The density, minimum direct gap, effective electron mass and volume per atom of 9 crystals of three elements are listed in the table below. All values were calculated with PBEsol in VASP.

```
crystal,structure,density (g/cm³),minimum direct gap (eV),electron mass (mₑ),volume per atom (Å³)
Zn5HgTe6,P3m1,6.2,0.461,0.1,28.99
LiSbTe2,R-3m,5.8,0.719,0.1,27.37
Na3VTe4,P-43m,2.5,1.139,2.5,52.89
Hf3Sn3N8,R3,7.9,1.177,0.3,15.13
MgZn3Te4,P3m1,5.2,1.272,0.1,29.24
KLiS2,P3m1,1.9,1.370,0.6,23.53
MgSnO2,Pmmn,5.2,1.661,0.5,14.08
Li4IN,R-3m,3.1,1.913,0.4,15.25
ScGa2N3,I-4m2,5.1,2.388,0.2,12.31
```

The largest volume per atom in the table is found for Na3VTe4 (52.89 Å³), and the smallest volume per atom for ScGa2N3 (12.31 Å³). Across the table, a larger volume per atom mostly coincides with a smaller minimum direct gap. One deviation is seen for Na3VTe4 compared with Zn5HgTe6: the volume per atom is larger for Na3VTe4 (52.89 Å³) than for Zn5HgTe6 (28.99 Å³), whereas the minimum direct gap of Na3VTe4 (1.139 eV) is larger than that of Zn5HgTe6 (0.461 eV). When the table is divided into the 4 crystals that contain tellurium and the others, mean volumes per atom of 34.62 Å³ and 16.06 Å³ are found, respectively. Nearly matching volumes per atom (28.99 Å³ and 29.24 Å³) are found for Zn5HgTe6 and MgZn3Te4, yet their minimum direct gaps of 0.461 eV and 1.272 eV are clearly distinct.